The table lists the change in volume per atom and distance to the site's neighbours of 20 point defects in crystals that contain phosphorus. All values were calculated with PET-OMat-S in UPET.

```
crystal     crystal structure                                                              defect  change in volume (%)  mean distance to neighbours (Å)
GaBPN                  Pmn2_1                                          Mn-doped, cell of 32 atoms                 2.785                           1.8282
YPO4                 I4_1/amd                                          As-doped, cell of 36 atoms                 1.908                           1.7070
In2AsP                   P3m1                                                              25% Ge                 1.773                           2.6438
CdSnSbP                   R3m                                          Se-doped, cell of 28 atoms                 1.480                           2.7935
Al5In3P8                   Cm                                          Hg-doped, cell of 32 atoms                 1.431                           2.5460
Al2Ga2AsP3               Amm2                                                            12.5% Cd                 1.411                           2.5493
Ga2SbP                    R3m                                                             12.5% S                 1.093                           2.5814
Ga5As4P                  Imm2                                          Se-doped, cell of 30 atoms                 0.822                           2.5951
MoP                   WC type                                          Pt-doped, cell of 36 atoms                 0.706                           2.5168
TaNbP2                     Cm                                                            6.25% Si                 0.380                           2.5835
NaZnP                  P4/nmm   Ga-doped, +3% biaxial strain in the (001) plane, cell of 24 atoms                 0.129                           2.5113
GaInP2                    R3m  Cd-doped, −1% biaxial strain in the (0001) plane, cell of 32 atoms                 0.123                           2.5226
Al3InAs2P2                 Pm  S-doped, +2.4% biaxial strain in the (001) plane, cell of 32 atoms                -0.071                           2.5763
TaNb3P4                    C2                                          Ti-doped, cell of 32 atoms                -0.237                           2.5303
AlP               zinc blende                                          Ge-doped, cell of 32 atoms                -0.324                           2.3755
Fe3PO7                    R3m                                                             14.3% F                -0.352                           2.1073
MgPd5P                 P4/mmm                                          Li-doped, cell of 28 atoms                -0.627                           2.8153
GaBP2                     R3m                                          Zn-doped, cell of 28 atoms                -0.693                           2.2777
SrZn2P2                 P-3m1                                          Cu-doped, cell of 30 atoms                -0.820                           2.4609
ZrP2                     Pnma                                           V-doped, cell of 24 atoms                -2.677                           2.6137
```

Li-doped MgPd5P came out with the largest distance to the site's neighbours (2.8153 Å), while As-doped YPO4 had the smallest (1.7070 Å). No clear connection between the distance to the site's neighbours and the change in volume per atom appeared in these data. Although TaNbP2 with 6.25% Si and V-doped ZrP2 were close in distance to the site's neighbours, at 2.5835 Å and 2.6137 Å, their changes in volume per atom of 0.380 % and -2.677 % were clearly apart.